**Calculated change in volume per atom, distance to the site's neighbours and substitution energy of point defects in crystals that contain selenium**

For 17 point defects in crystals that contain selenium, the change in volume per atom, distance to the site's neighbours and substitution energy were calculated with PET-OMat-S+D3(BJ). The calculations were run in UPET, and the results are collected in the table below.

| crystal | crystal structure | defect | change in volume (%) | mean distance to neighbours (Å) | substitution energy (eV) |
|---|---|---|---|---|---|
| W2SeS3 | P3m1 | Cl-doped, cell of 24 atoms | -0.6 | 2.474 | 0.2 |
| GaSe | R3m | As-doped, −1% biaxial strain in the (0001) plane, cell of 28 atoms | -0.9 | 2.419 | 1.3 |
| Hf5Se4S6 | P3m1 | Zr-doped, cell of 45 atoms | 0.1 | 2.567 | 0.1 |
| Ga3InTe2Se2 | P3m1 | Ge-doped, cell of 32 atoms | 0.5 | 2.551 | 1.2 |
| Mo4Se7S | P3m1 | W-doped, cell of 36 atoms | 0.1 | 2.527 | 0.4 |
| WSeS | P-6m2 | Cr-doped, cell of 36 atoms | -0.8 | 2.442 | 0.2 |
| PtSnSe2S2 | P3m1 | N-doped, cell of 24 atoms | -2.1 | 2.189 | 3.6 |
| Mg2Zn2HgSe5 | I-4m2 | I-doped, cell of 50 atoms | 1.3 | 2.890 | 0.6 |
| InSe | P6_3/mmc | Lu-doped, cell of 32 atoms | 0.2 | 2.753 | -1.4 |
| BiSe | P-3m1 | Te-doped, cell of 36 atoms | 0.9 | 3.051 | 0.3 |
| HfSn2SeS5 | P3m1 | Cl-doped, cell of 36 atoms | -1.1 | 2.742 | -1.1 |
| Zr2Hf3Se10 | P-3m1 | Te-doped, cell of 45 atoms | 0.7 | 2.867 | 0.8 |
| Ba3SrH6Se12N2 | P-6 | P-doped, cell of 24 atoms | -0.4 | 1.640 | 0.7 |
| SnSeS | P3m1 | Bi-doped, −1.2% biaxial strain in the (0001) plane, cell of 27 atoms | 0.9 | 3.012 | 1.6 |
| MoSe2 | R3m | P-doped, −0.75% biaxial strain in the (0001) plane, cell of 36 atoms | -0.5 | 2.441 | 0.9 |
| In4TeSe2S | P3m1 | N-doped, cell of 32 atoms | -2.8 | 2.170 | 2.7 |
| Bi2Sb2Te3Se3 | R3m | As-doped, cell of 40 atoms | -1.5 | 2.760 | 0.6 |

The change in volume per atom and the distance to the site's neighbours tend to increase together. The tendency does not hold for P-doped Ba3SrH6Se12N2 and As-doped Bi2Sb2Te3Se3. Of the two, P-doped Ba3SrH6Se12N2 has the larger change in volume per atom, at -0.4 % compared with -1.5 %. Its distance to the site's neighbours, however, is smaller: 1.640 Å compared with 2.760 Å. Averaged over the 3 crystals that contain tellurium, the change in volume per atom is -1.3 %. The remaining crystals average -0.2 %. Only neutral defects are considered. The energies assume that atoms are exchanged with the pure elements.